This table covers 13 crystals of space group C2/m. It shows the net spin moment per atom and density of states near the Fermi level of each. The values were computed with PBEsol, using GPAW. Calculations of this kind do not show whether all of these crystals can be made. Some exist only on paper.

```
crystal	net moment per atom (μB)	DOS within 0.2 eV of the Fermi level (states/eV per atom)
CoPd5	0.6	1.27
Co3Pd	1.4	0.99
Fe3Pd	2.1	0.96
Cr3Fe4	1.1	0.95
FeCoNi	1.6	0.86
Fe3Te4	0.5	0.80
Co2NiSn2S2	0.0	0.75
FeAu3	0.8	0.69
AlFe2BiO6	0.4	0.35
AlRuSb2O6	0.1	0.34
Sr2HfRuO6	0.2	0.27
Al2FeB6	0.2	0.25
NaNiO2	0.2	0.23
```

CoPd5 has the highest density of states near the Fermi level in the table, at 1.27 states/eV per atom. NaNiO2 has the lowest, at 0.23 states/eV per atom. Crystals with a larger net spin moment per atom mostly have a higher density of states near the Fermi level as well. This is a tendency, not a strict rule. Compare FeCoNi with CoPd5. The net spin moment per atom is larger for FeCoNi, at 1.6 μB against 0.6 μB. The density of states near the Fermi level of FeCoNi, 0.86 states/eV per atom, is nevertheless lower than that of CoPd5, 1.27 states/eV per atom. Consider the 4 crystals that contain oxygen. On average their density of states near the Fermi level is 0.30 states/eV per atom. The other crystals average 0.84 states/eV per atom.